### Results for crystals of space group P6/mmm: volume per atom and density

For 10 crystals of space group P6/mmm, the volume per atom and density were calculated with PBE in the unnamed plane-wave code. The results follow. Mean atomic masses are taken from the formulas, not from the calculations.

```
crystal  mean atomic mass (u)  volume per atom (Å³)  density (g/cm³)
CuRe2                  145.32                  14.7             16.5
FePt3                  160.27                  19.1             13.9
TaIn2                  136.86                  20.9             10.8
YTl4P                  156.23                  29.2              8.9
Zr2B                    64.42                  17.1              6.3
Al3WB2                  47.73                  14.9              5.3
CsAg2                  116.22                  37.1              5.2
NaWF2                   61.21                  19.5              5.2
Si2Ge                   42.93                  16.3              4.4
Si3Cl2                  31.03                  29.1              1.8
```

The highest density in the table belongs to CuRe2 (16.5 g/cm³), the lowest to Si3Cl2 (1.8 g/cm³). The mean atomic mass and the density broadly increase together across the table. The trend does not hold for CsAg2 against Al3WB2. Although CsAg2 has a higher mean atomic mass, 116.22 u compared with 47.73 u, its density of 5.2 g/cm³ is lower than the 5.3 g/cm³ of Al3WB2.